# The lattice parameter a and density of crystals of the NiAs type, as calculated

For 9 crystals of the NiAs type, I calculated the lattice parameter a and density with HSE06 in VASP 6.6.1, and the results are in the table below. As for the mean atomic mass, that is taken from the formula rather than calculated.

| crystal | a (Å) | density (g/cm³) | mean atomic mass (u) |
|---|---|---|---|
| MgS | 3.64 | 2.67 | 28.18 |
| BeSe | 3.49 | 5.02 | 43.99 |
| BeTe | 3.83 | 5.97 | 68.31 |
| AlSb | 4.13 | 5.33 | 74.37 |
| BaO | 3.78 | 6.24 | 76.66 |
| PdTe | 4.16 | 9.12 | 117.01 |
| AuSn | 4.36 | 11.38 | 157.84 |
| HgTe | 4.25 | 9.54 | 164.09 |
| PbTe | 4.53 | 7.91 | 167.40 |

Where the lattice parameter a is larger, the mean atomic mass tends to be higher too. Against this, MgS has a larger lattice parameter a than BeSe (3.64 Å against 3.49 Å), while its mean atomic mass is lower: 28.18 u against 43.99 u. Of all the crystals here, PbTe has the largest lattice parameter a (4.53 Å) and BeSe the smallest (3.49 Å).